Calculated mean nearest-neighbour distance, band gap and layer spacing of sheets that contain bismuth

We report the mean nearest-neighbour distance, band gap and layer spacing of 9 sheets that contain bismuth, calculated at the r2SCAN+D3(BJ) level with the unnamed plane-wave code.

| crystal | form | mean nearest-neighbour distance (Å) | band gap (eV) | layer spacing (Å) |
|---|---|---|---|---|
| NbIr2BiS8 | 2 layers | 2.4163 | 0.201 | 5.766 |
| Cu2Bi2SeSO2 | 3 layers | 2.3279 | 0.000 | 8.833 |
| BiSbTeSe2 | parallel, Se over Se | 2.8955 | 1.033 | 10.884 |
| Bi2Sb4Te9 | 2 layers | 3.0349 | 0.702 | 10.439 |
| BiSe2 | 3 layers | 2.5870 | 1.094 | 4.839 |
| Bi3SbTe6 | 2 layers | 3.0541 | 0.831 | 10.506 |
| AgBiP2Se6 | 3 layers | 2.3256 | 1.755 | 6.673 |
| Bi2TeSe2 | 3 layers | 2.9397 | 1.056 | 9.954 |
| GeBiTe3 | 3 layers | 2.6685 | 0.838 | 7.274 |

Band gaps range from 0.000 eV for Cu2Bi2SeSO2 to 1.755 eV for AgBiP2Se6. Within this table, band gap gives little indication of layer spacing. Despite similar band gaps, 0.831 eV for Bi3SbTe6 and 0.838 eV for GeBiTe3, their layer spacings differ clearly: 10.506 Å against 7.274 Å.